Films with (100) faces, calculated electron affinity, ionisation energy and band gap

Listed here are 10 films with (100) faces and their electron affinity, ionisation energy and band gap, each value calculated by SIESTA with PBE+D3. Relaxation of the structures was done earlier, with PBE.

```
crystal,crystal structure,film,electron affinity (eV),ionisation energy (eV),band gap (eV)
AlIn4P5(100),Imm2,4.1 Å,3.50,5.48,1.98
GaIn2P3(100),I-4m2,6.1 Å,4.58,5.12,0.54
AlGa4P5(100),I-4,17.4 Å,3.31,4.51,1.19
Al2GaP3(100),I-4m2,7.8 Å,4.10,5.46,1.36
ZnCd2Te3(100),I-4m2,4.6 Å,3.16,5.36,2.20
Zn4CdSe4S(100),Imm2,4.1 Å,3.29,5.98,2.68
Ga2O3(100),C2/m,18.2 Å,5.05,6.97,1.92
Mg2SiSnN4(100),I-4,4.7 Å,3.52,4.26,0.74
ZnGeN2(100),Pna2_1,13.8 Å,4.14,5.22,1.08
CaLaAlO4(100),I4mm,7.5 Å,1.10,4.73,3.63
```

The largest band gap belongs to CaLaAlO4(100) (3.63 eV), the smallest band gap to GaIn2P3(100) (0.54 eV). On the whole, band gap runs against electron affinity: the larger the electron affinity, the smaller the band gap, with exceptions. Ga2O3(100) and Mg2SiSnN4(100) go against this: Ga2O3(100) has the larger electron affinity (5.05 eV against 3.52 eV) but the larger band gap (1.92 eV against 0.74 eV). AlIn4P5(100) and Mg2SiSnN4(100) have nearly equal electron affinity (3.50 eV, 3.52 eV) but clearly different band gap (1.98 eV, 0.74 eV).